Here we compare 8 crystals with the cubic perovskite structure. For each one the table gives the band gap and Debye temperature. The values come from PBEsol calculations in the unnamed code. Expect the band gaps from PBEsol to be smaller than measured ones, as they usually are.

| crystal | band gap (eV) | elastic Debye temperature (K) |
|---|---|---|
| BaTiO3 | 1.8 | 617.0 |
| TaAgO3 | 1.6 | 458.6 |
| BaTiS3 | 0.0 | 367.9 |
| NaTaO3 | 2.3 | 593.3 |
| BaSnO3 | 0.9 | 501.4 |
| KTaO3 | 2.1 | 606.2 |
| BaTiSe3 | 0.0 | 259.2 |
| LiTaO3 | 2.3 | 591.8 |

BaTiO3 has the highest Debye temperature in the table, at 617.0 K. BaTiSe3 has the lowest, at 259.2 K. Crystals with a larger band gap mostly have a higher Debye temperature as well. An exception is LiTaO3 against BaTiO3. Its band gap is larger (2.3 eV against 1.8 eV), yet its Debye temperature is lower (591.8 K against 617.0 K). The mean Debye temperature is 414.7 K for the 3 crystals that contain titanium and 550.3 K for all others. The series LiTaO3 591.8 K, NaTaO3 593.3 K, KTaO3 606.2 K changes one element down a group. The Debye temperature grows at every step.